### Worked example on crystals of space group R3m: effective electron mass and band gap

The table below listed the effective electron mass and band gap of 13 crystals of space group R3m, all calculated with GLLB-SC in GPAW 26.7.0. The calculations started from structures that had been relaxed with PBEsol.

```
crystal     electron mass (mₑ)  band gap (eV)
MgZnSe2                   0.16          2.966
SiGe4SnN8                 0.21          3.213
LiCNO                     0.69          8.030
NaCNO                     0.68          8.231
MgZnO2                    0.33          3.857
ZnPbSeS                   0.50          1.856
Ba2HF3                    1.42          8.349
KCNO                      0.70          8.817
AlInP2                    0.34          2.431
MgPbSeS                   0.31          1.573
BeCdSeS                   0.22          3.392
GeSnTeS                   0.15          0.372
Zr2Si3GeN8                0.24          2.367
```

On the whole, the band gap was larger where the effective electron mass was larger. Comparing ZnPbSeS with BeCdSeS gave a counterexample. The effective electron mass of ZnPbSeS, 0.50 mₑ, was larger than that of BeCdSeS, 0.22 mₑ, whereas its band gap, 1.856 eV, was smaller than the 3.392 eV found for BeCdSeS. The comparison of MgPbSeS and MgZnSe2 gave a further exception. For MgPbSeS the effective electron mass came out larger, at 0.31 mₑ against 0.16 mₑ, and the band gap came out smaller, at 1.573 eV against 2.966 eV. At one end of the range stood Ba2HF3, with an effective electron mass of 1.42 mₑ, the largest effective electron mass in the table. At the other end stood GeSnTeS, with 0.15 mₑ. Taking only the 3 crystals that contain germanium, we obtained a mean effective electron mass of 0.20 mₑ, compared with 0.54 mₑ for all others.